### Table of maximum shift of a host atom, maximum gap near the Fermi level and outward shift of the neighbours for niobium vacancies

Calculated values of maximum shift of a host atom, maximum gap near the Fermi level and outward shift of the neighbours are tabulated for 7 niobium vacancies. The method is PBEsol and the program Quantum ESPRESSO.

```
crystal     crystal structure                                              defect  max. shift of a host atom (Å)  max. gap near the Fermi level (eV)  mean outward shift of neighbours (Å)
Nb2SeCO2                 P2_1  Nb vacancy (next to 1 C and 3 O), cell of 23 atoms                            0.8                               0.310                                  0.10
LiNbO3                    R-3                        Nb vacancy, cell of 39 atoms                            0.5                               2.607                                  0.33
NbCu3Se2S2               Cmm2                        Nb vacancy, cell of 31 atoms                            0.2                               0.910                                 −0.13
K2TaNbO6                Fm-3m                        Nb vacancy, cell of 39 atoms                            0.1                               1.303                                  0.09
NbBO4                I4_1/amd                        Nb vacancy, cell of 35 atoms                            0.1                               1.844                                  0.10
NaNbO3                    R-3                        Nb vacancy, cell of 39 atoms                            0.6                               2.879                                  0.38
NaLiNb2O6                  R3          Nb vacancy (site 2 of 2), cell of 39 atoms                            0.8                               1.142                                 −0.22
```

Where the outward shift of the neighbours is larger, the maximum gap near the Fermi level is mostly larger too. The Nb vacancy in Nb2SeCO2 and the Nb vacancy in NaLiNb2O6 go against this: the Nb vacancy in Nb2SeCO2 has the larger outward shift of the neighbours (0.10 Å against −0.22 Å), yet its maximum gap near the Fermi level is smaller (0.310 eV against 1.142 eV). The extremes of maximum gap near the Fermi level are the Nb vacancy in NaNbO3 with 2.879 eV and the Nb vacancy in Nb2SeCO2 with 0.310 eV.